## Results for crystals of space group P3m1: birefringence and maximum zone-centre phonon frequency without LO shift

This page gives calculated birefringence and maximum zone-centre phonon frequency without LO shift for 16 crystals of space group P3m1. The calculations were done in VASP 6.6.1 at the PBEsol level.

```
crystal    birefringence, extraordinary less ordinary index  max. phonon at Γ, no LO shift (cm⁻¹)
LaAlO3                                                -0.11                                   710
YAl3N4                                                -0.11                                   804
AlGaB2N4                                               0.04                                  1183
Al2CS                                                  0.19                                   727
LaScO3                                                -0.05                                   576
MgZn5S6                                               -0.02                                   400
YScO3                                                 -0.07                                   556
ScAl2GaN4                                             -0.01                                   770
LuAl3N4                                               -0.07                                   801
Mg3CdSeS3                                              0.00                                   384
Ca2PCl                                                -0.28                                   270
AlAgO2                                                 0.12                                   661
MgBeO2                                                -0.01                                   842
MgZn3S4                                               -0.02                                   389
B2AsP                                                  0.11                                   761
B3AsP2                                                 0.01                                   793
```

In terms of birefringence, Ca2PCl sits at the low end with -0.28 and Al2CS at the high end with 0.19. The birefringence and the maximum zone-centre phonon frequency without LO shift show no obvious trend against each other in this set.